### Calculated densities of states near the Fermi level for crystals of three elements

Below you find the densities of states near the Fermi level of 8 crystals of three elements. None of these values were measured. They were calculated with LDA in FLEUR. All structures had been relaxed in advance. That relaxation used PBE, a different method. The average atomic mass is given for reference. It follows from the formula of each crystal.

\begin{tabular}{lrrr}
\hline
crystal & structure & DOS within 0.2 eV of the Fermi level (states/eV per atom) & mean atomic mass (u) \\
\hline
Sc3TiN4 & Pm-3m & 0.17 & 30 \\
ZnSnO2 & P-6m2 & 0.20 & 54 \\
AgBiSe2 & P4/mmm & 0.28 & 119 \\
AlCo2Si2 & P-3m1 & 0.30 & 40 \\
CoPtSi2 & P2\_1 & 0.40 & 78 \\
Al4Co3Rh & Im-3m & 0.42 & 48 \\
TiNb2N3 & I4/mmm & 0.47 & 46 \\
Co2SiGe & Pmc2\_1 & 0.70 & 55 \\
\hline
\end{tabular}

Does the mean atomic mass depend on the density of states near the Fermi level here? The table gives no clear sign of it. Let us start with the density of states near the Fermi level. Co2SiGe has the highest density of states near the Fermi level in the table, at 0.70 states/eV per atom. Sc3TiN4 has the lowest, at 0.17 states/eV per atom.